We start from 17 crystals of space group I422. For each of them the table gives the density and volume per atom, calculated at the r2SCAN level with the unnamed code.

<table>
<tr><th>crystal</th><th>density (g/cm³)</th><th>volume per atom (Å³)</th></tr>
<tr><td>CsKSn4Cl10</td><td>3.453</td><td>30.097</td></tr>
<tr><td>KNaAl2Te4</td><td>4.172</td><td>31.166</td></tr>
<tr><td>SrMgO4</td><td>4.206</td><td>11.575</td></tr>
<tr><td>SrCaO4</td><td>4.212</td><td>12.595</td></tr>
<tr><td>KNaGa2Te4</td><td>4.775</td><td>30.949</td></tr>
<tr><td>Al4CuRu</td><td>4.976</td><td>15.159</td></tr>
<tr><td>BaSrO4</td><td>5.305</td><td>15.075</td></tr>
<tr><td>Al4CuPt</td><td>6.653</td><td>15.248</td></tr>
<tr><td>InTl3S4</td><td>6.717</td><td>26.457</td></tr>
<tr><td>In4CuAg</td><td>8.335</td><td>20.941</td></tr>
<tr><td>Ga4CuIr</td><td>9.621</td><td>15.380</td></tr>
<tr><td>Th4CdCu</td><td>11.068</td><td>27.609</td></tr>
<tr><td>NiRhPb4</td><td>12.539</td><td>21.860</td></tr>
<tr><td>PtRhPb4</td><td>13.546</td><td>23.022</td></tr>
<tr><td>Ta4BC</td><td>15.626</td><td>13.223</td></tr>
<tr><td>Ta4NiPt</td><td>16.359</td><td>16.538</td></tr>
<tr><td>CuPt4Ir</td><td>18.814</td><td>15.241</td></tr>
</table>

Of the crystals in the table, KNaAl2Te4 has the largest volume per atom, 31.166 Å³, and SrMgO4 has the smallest, 11.575 Å³. For these crystals, the volume per atom and the density appear to vary independently of each other. The density follows directly from two numbers: the mean atomic mass and the volume per atom. Their ratio, with mass in u and volume in Å³, times 1.6605 is the density in g/cm³. Compare Al4CuRu and CuPt4Ir. The volume per atom hardly differs (15.159 Å³ against 15.241 Å³), while the density differs clearly (4.976 g/cm³ against 18.814 g/cm³). Among the crystals that contain potassium, 3 in number, the volume per atom averages 30.737 Å³. The other crystals average 17.852 Å³.